Results for films with (11-20) faces: ionisation energy and band gap

This page gives calculated ionisation energy and band gap for 10 films with (11-20) faces. The calculations were done in VASP 6.6.1 at the r2SCAN level. All geometries were relaxed with PBEsol beforehand.

| crystal | crystal structure | film | ionisation energy (eV) | band gap (eV) |
|---|---|---|---|---|
| Mg5SeS4(11-20) | R3m | 8.1 Å | 6.57 | 3.676 |
| AgBr(11-20) | wurtzite | 17.4 Å | 6.36 | 1.796 |
| Cd5SeS4(11-20) | R3m | 4.2 Å | 6.12 | 2.446 |
| Al4GaP5(11-20) | R3m | 7.7 Å | 5.96 | 1.638 |
| AlAs(11-20) | wurtzite | 16.0 Å | 5.62 | 1.871 |
| ZnTe(11-20) | wurtzite | 8.6 Å | 5.59 | 2.625 |
| KNaI2(11-20) | R-3m | 7.1 Å | 5.51 | 3.947 |
| Tl3IBr2(11-20) | P-6m2 | 9.1 Å | 5.32 | 2.771 |
| MgSiN2(11-20) | R3m | 9.2 Å | 4.85 | 1.971 |
| VAlC2(11-20) | R3m | 9.8 Å | 4.68 | 0.894 |

The highest ionisation energy in the table belongs to Mg5SeS4(11-20) (6.57 eV), the lowest ionisation energy to VAlC2(11-20) (4.68 eV). In this table the ionisation energy and the band gap do not seem to be related in any clear way.